## Computed density, density of states near the Fermi level and Fermi velocity for selected crystals that contain ruthenium

For this exercise, the density, density of states near the Fermi level and Fermi velocity of 10 crystals that contain ruthenium were calculated with vdW-DF-cx, using VASP, and collected in the table below.

\begin{tabular}{lrrr}
\hline
crystal & density (g/cm³) & DOS within 0.2 eV of the Fermi level (states/eV per atom) & mean Fermi velocity (×10⁵ m/s) \\
\hline
CoNiPtRu (Pmmm) & 13.827 & 1.68 & 2.634 \\
NiPdPtRu (Pmmm) & 14.223 & 1.53 & 2.946 \\
MnNiPtRu (Pmmm) & 13.356 & 1.12 & 3.035 \\
TaRu (CsCl type) & 15.053 & 1.50 & 3.135 \\
NbRu (CsCl type) & 10.292 & 1.55 & 3.164 \\
AlGaRu2 (P4/mmm) & 9.291 & 0.83 & 4.490 \\
GaRu (CsCl type) & 10.566 & 0.87 & 4.897 \\
RuMo (WC type) & 11.402 & 0.90 & 5.100 \\
AlRu (CsCl type) & 8.015 & 0.78 & 5.644 \\
ZrRu (CsCl type) & 9.409 & 0.30 & 6.268 \\
\hline
\end{tabular}

In this set, the density ranged from 8.015 g/cm³ for AlRu to 15.053 g/cm³ for TaRu. As a rule, though not without exceptions, the crystals with the higher density were those with the lower Fermi velocity. Comparing TaRu with CoNiPtRu gave a counterexample. The density of TaRu, 15.053 g/cm³, was higher than that of CoNiPtRu, 13.827 g/cm³, whereas its Fermi velocity, 3.135 ×10⁵ m/s, was higher than the 2.634 ×10⁵ m/s found for CoNiPtRu. With a density of 9.291 g/cm³, AlGaRu2 was close to ZrRu at 9.409 g/cm³. Their Fermi velocities, however, were clearly apart, at 4.490 ×10⁵ m/s and 6.268 ×10⁵ m/s. Averaged over the 3 crystals that contain nickel, the density was 13.802 g/cm³. The remaining crystals averaged 10.575 g/cm³.

It should be kept in mind that calculations like these do not show whether all of these crystals can be made. Some exist only on paper.